Listed here are 9 point defects in crystals that contain gallium with their substitution energy and maximum gap near the Fermi level. The values were calculated with r2SCAN, using VASP.

```
crystal     crystal structure                      defect  substitution energy (eV)  max. gap near the Fermi level (eV)
GaAlAs2                    Cm   S-doped, cell of 32 atoms                     0.532                               1.444
Ga2Se2S                  Imm2  As-doped, cell of 45 atoms                     1.831                               1.841
ZnGa2O4                spinel  Co-doped, cell of 28 atoms                     1.901                               2.285
AlGa5P6                  C222  Si-doped, cell of 24 atoms                     2.031                               1.480
Al3Ga4As7                 R3m  Si-doped, cell of 42 atoms                     2.206                               1.185
GaP               zinc blende  Re-doped, cell of 32 atoms                     2.433                               0.938
Y2ScGaN4                 R-3m  Ca-doped, cell of 32 atoms                     2.609                               1.110
GaInO3               P6_3/mmc  Co-doped, cell of 40 atoms                     2.974                               0.610
AlGa2In3N6                 Cm  Hg-doped, cell of 36 atoms                     4.697                               0.442
```

In this table the highest substitution energy belongs to Hg-doped AlGa2In3N6 (4.697 eV) and the lowest to S-doped GaAlAs2 (0.532 eV). As a rule, though not without exceptions, the crystals whose maximum gap near the Fermi level is larger have the lower substitution energy. One exception is Co-doped ZnGa2O4: its maximum gap near the Fermi level of 2.285 eV is larger than the 1.444 eV of S-doped GaAlAs2, but its substitution energy, 1.901 eV, is higher than that of S-doped GaAlAs2, 0.532 eV.

The energies given are for neutral defects, with atoms added or removed by exchange with the pure elements.